# Calculated density of states near the Fermi level, surface energy and work function of films with (11-20) faces

The following table gives density of states near the Fermi level, surface energy and work function for 20 films with (11-20) faces. Each value is a calculated one. The method is r2SCAN, and the program is GPAW 26.7.0.

| crystal | crystal structure | film | DOS within 0.2 eV of the Fermi level (states/eV per atom) | surface energy (J/m²) | work function (eV) |
|---|---|---|---|---|---|
| Ba2N(11-20) | R-3m | 11.8 Å | 0.4 | 0.3 | 2.1 |
| Y2C(11-20) | R-3m | 10.7 Å | 0.8 | 1.4 | 2.8 |
| YB2(11-20) | P6/mmm | 8.2 Å | 0.3 | 2.1 | 3.0 |
| Ta2C(11-20) | CdI2 type | 7.7 Å | 0.6 | 3.7 | 3.6 |
| HfNbC2(11-20) | P-6m2 | 4.8 Å | 0.7 | 3.4 | 3.6 |
| TiMoC2(11-20) | R-3m | 6.1 Å | 0.5 | 3.1 | 4.1 |
| TaMoC2(11-20) | P-6m2 | 8.9 Å | 0.5 | 3.0 | 4.1 |
| HfSe(11-20) | WC type | 3.5 Å | 1.2 | 1.2 | 4.1 |
| HfBe2(11-20) | P6/mmm | 11.3 Å | 0.8 | 2.7 | 4.3 |
| TaNbN2(11-20) | P-6m2 | 8.8 Å | 0.5 | 3.3 | 4.4 |
| NbGe2(11-20) | P6_222 | 3.3 Å | 0.3 | 1.5 | 4.4 |
| IrRu(11-20) | R-3m | 6.7 Å | 1.2 | 3.1 | 4.4 |
| InNiAg(11-20) | P3m1 | 8.9 Å | 0.5 | 0.9 | 4.5 |
| WMoC2(11-20) | P-6m2 | 5.8 Å | 0.5 | 3.7 | 4.5 |
| Al4CuPt(11-20) | R-3m | 4.1 Å | 0.5 | 1.5 | 4.5 |
| In2TeSe(11-20) | R-3m | 6.4 Å | 0.4 | 0.3 | 4.6 |
| CdSn2As2(11-20) | R-3m | 8.1 Å | 0.2 | 0.5 | 4.6 |
| Al3CuPt(11-20) | P3m1 | 4.2 Å | 0.3 | 1.4 | 4.7 |
| AlB2(11-20) | P6/mmm | 6.0 Å | 0.2 | 2.2 | 4.9 |
| PtRu(11-20) | WC type | 6.8 Å | 1.4 | 2.4 | 5.0 |

There is no clear trend between the work function and the density of states near the Fermi level among these crystals. PtRu(11-20) has the largest work function in the table, 5.0 eV. Ba2N(11-20) has the smallest, 2.1 eV. The 3 crystals that contain platinum have a mean work function of 4.7 eV. The others have a mean of 4.0 eV.